We calculated the maximum atomic spin moment and mean nearest-neighbour distance of 10 crystals of four elements with PBE, using VASP. The results are listed below.

| crystal | structure | max. spin moment of an atom (μB) | mean nearest-neighbour distance (Å) |
|---|---|---|---|
| RbGaCuN2 | P-4m2 | 0.38 | 2.243 |
| CeCo2SiGe | I4mm | 0.45 | 2.462 |
| Li2IrWO6 | R-3 | 0.57 | 1.951 |
| InCo3AgBi | P-6m2 | 1.39 | 2.637 |
| LiV2AgO4 | P2/m | 1.79 | 1.982 |
| FeCoCuPb | F-43m | 2.84 | 2.679 |
| MnCoBi3Sb | Pm | 3.01 | 2.630 |
| AlGaFe2F10 | C2/m | 3.67 | 1.868 |
| SrV4Mn3O12 | Im-3 | 3.95 | 2.011 |
| Mg3Mn2Cd3O8 | Pmm2 | 4.43 | 2.178 |

In this table the mean nearest-neighbour distance and the maximum atomic spin moment show no clear relation. Of all entries, Mg3Mn2Cd3O8 has the largest maximum atomic spin moment (4.43 μB) and RbGaCuN2 the smallest maximum atomic spin moment (0.38 μB).